## Calculated density and band gap for crystals of space group Imm2

The table lists the density and band gap of 12 crystals of space group Imm2, calculated with PBE in the unnamed plane-wave code. The mean atomic mass follows from the formula alone and does not depend on the calculations.

```json
[
  {"crystal": "RhN", "density (g/cm³)": 7.982, "band gap (eV)": 0.00, "mean atomic mass (u)": 58.5},
  {"crystal": "TaBi", "density (g/cm³)": 9.603, "band gap (eV)": 0.00, "mean atomic mass (u)": 195.0},
  {"crystal": "GdO", "density (g/cm³)": 7.321, "band gap (eV)": 0.00, "mean atomic mass (u)": 86.6},
  {"crystal": "TiTe2", "density (g/cm³)": 6.166, "band gap (eV)": 0.00, "mean atomic mass (u)": 101.0},
  {"crystal": "AlIn2As3", "density (g/cm³)": 4.874, "band gap (eV)": 0.13, "mean atomic mass (u)": 80.2},
  {"crystal": "Si5Ge", "density (g/cm³)": 2.817, "band gap (eV)": 0.58, "mean atomic mass (u)": 35.5},
  {"crystal": "Cd3SeS2", "density (g/cm³)": 4.878, "band gap (eV)": 0.78, "mean atomic mass (u)": 80.1},
  {"crystal": "PbS", "density (g/cm³)": 5.410, "band gap (eV)": 0.88, "mean atomic mass (u)": 119.6},
  {"crystal": "ZnCd2SeS2", "density (g/cm³)": 4.779, "band gap (eV)": 1.03, "mean atomic mass (u)": 72.2},
  {"crystal": "BaTe", "density (g/cm³)": 3.667, "band gap (eV)": 2.51, "mean atomic mass (u)": 132.5},
  {"crystal": "KCaHfSbO6", "density (g/cm³)": 5.835, "band gap (eV)": 3.13, "mean atomic mass (u)": 47.5},
  {"crystal": "KI", "density (g/cm³)": 2.979, "band gap (eV)": 3.86, "mean atomic mass (u)": 83.0}
]
```

Where the band gap is larger, the density is usually lower. Compared with Si5Ge, KCaHfSbO6 has a larger band gap (3.13 eV against 0.58 eV) but a higher density (5.835 g/cm³ against 2.817 g/cm³), contrary to the trend.

PBE usually gives band gaps smaller than measured values.